Below are densities of 14 crystals of space group Imma. None of the values is measured. They were computed in GPAW with PBEsol. Unlike the other columns, the mean atomic mass is taken from the formula.

| crystal | density (g/cm³) | mean atomic mass (u) |
|---|---|---|
| SrPdPt | 11.0 | 129.71 |
| LiTaGaS4 | 4.8 | 55.12 |
| WMoO6 | 5.6 | 46.97 |
| SiGe2 | 4.4 | 57.78 |
| SrTiO3 | 5.2 | 36.70 |
| BaZrO3 | 6.3 | 55.31 |
| ZnCdSnO4 | 6.8 | 51.50 |
| Ti4SiC | 4.2 | 38.59 |
| MgAl | 2.2 | 25.64 |
| MoGeS4 | 4.2 | 49.47 |
| TiHgO3 | 8.7 | 59.29 |
| SrSnO3 | 6.4 | 50.87 |
| Hf4SiC | 11.2 | 125.68 |
| Pb4Se3S | 8.2 | 137.22 |

The trend is positive. A higher mean atomic mass usually comes with a higher density. The trend fails for SiGe2 and SrSnO3. By mean atomic mass, SiGe2 is ahead: 57.78 u against 50.87 u. By density, the result is lower for SiGe2: 4.4 g/cm³ against 6.4 g/cm³. The atoms of SiGe2 are heavier on average. Still, SiGe2 is the less dense of the two. Its atoms take up more room: 21.93 Å³ per atom against 13.22 Å³ for SrSnO3. Density is mean atomic mass over volume per atom. The larger volume therefore explains the result. For density, Hf4SiC leads with 11.2 g/cm³. MgAl comes last with 2.2 g/cm³.